This log entry collects the electron affinity and ionisation energy of 7 films that contain oxygen, calculated at the HSE12 level in VASP 6.6.1. The geometries used here come from an earlier relaxation with HSE06.

```
crystal          crystal structure    film  electron affinity (eV)  ionisation energy (eV)
SrO2(100)                     Cmcm  12.9 Å                     1.0                     5.4
HfO2(110)                   P2_1/c   7.2 Å                     1.5                     7.3
TaNO(110)                   P2_1/c   7.0 Å                     3.0                     6.3
GaHO2(010)                    Pnma   7.4 Å                     3.2                     8.1
Li3AlGa2O6(010)                 Cm  13.8 Å                     3.5                     7.3
Mn2As2O7(110)                 C2/m   5.2 Å                     3.7                     8.0
SnO2(101)                   rutile   5.3 Å                     5.9                     8.8
```

There is a general tendency for a larger electron affinity to come with a higher ionisation energy. Not every pair follows the tendency. The electron affinity of TaNO(110) is larger than that of HfO2(110) (3.0 eV versus 1.5 eV), while its ionisation energy of 6.3 eV is lower than the 7.3 eV of HfO2(110). SnO2(101) has the largest electron affinity of the set, 5.9 eV, while the smallest electron affinity is that of SrO2(100), 1.0 eV.